The table below lists the density of states near the Fermi level, formation energy, degree of spin polarisation near the Fermi level and net spin moment per atom of 9 crystals of space group R3m that contain tin, as calculated with PBEsol in GPAW.

| crystal | DOS within 0.2 eV of the Fermi level (states/eV per atom) | formation energy (eV/atom) | degree of spin polarisation (%) | net moment per atom (μB) |
|---|---|---|---|---|
| Co4AgPdSn2 | 1.31 | 0.1601 | 70 | 0.69 |
| Pt2Re2SnSb | 1.06 | 0.6305 | 2 | 0.37 |
| CoNi4AgSn2 | 0.96 | 0.0107 | 32 | 0.12 |
| Co3Sn2TeSe | 0.64 | -0.1415 | 16 | 0.09 |
| Co2Cu3AgSn2 | 0.59 | 0.1555 | 29 | 0.06 |
| CoCu2Ag3Sn2 | 0.58 | 0.1784 | 50 | 0.17 |
| Co3Sn2SeS | 0.51 | -0.3642 | 37 | 0.13 |
| Co3Sn2SeO | 0.45 | -0.4048 | 66 | 0.14 |
| Mn2Pt2SnSb | 0.41 | -0.2672 | 25 | 1.22 |

Within this set, the largest net spin moment per atom belongs to Mn2Pt2SnSb (1.22 μB), while the smallest net spin moment per atom is found for Co2Cu3AgSn2 (0.06 μB). The table offers no clear connection between the formation energy of a crystal and its net spin moment per atom.